### Computed band gap and elastic constant C11 for a set of crystals that contain oxygen

Using SIESTA with PBEsol, we calculated the band gap and elastic constant C11 of 12 crystals that contain oxygen. The table summarizes the values.

```
crystal    structure  band gap (eV)  C11 (GPa)
Li3NbO4        I-42m          5.207      82.26
CO2         P4_12_12          6.329     354.65
HfNbO4         I-4m2          0.000     274.43
HfSO           P2_13          2.681     236.46
Au2O           Pn-3m          0.000     128.12
LiNbO3           R-3          3.845     219.02
Zn3O4          Fd-3m          0.000     205.48
CdO         P4_2/mnm          0.000      96.64
HfO2          rutile          3.823     276.75
MoO3          P4/nmm          0.000     305.93
LiInAg6O4       R-3m          0.549      75.51
LiYO2       I4_1/amd          4.417     228.88
```

There is no clear connection between the elastic constant C11 and the band gap of these crystals. The 4 crystals that contain lithium have a mean elastic constant C11 of 151.42 GPa. For the others, the mean is 234.81 GPa.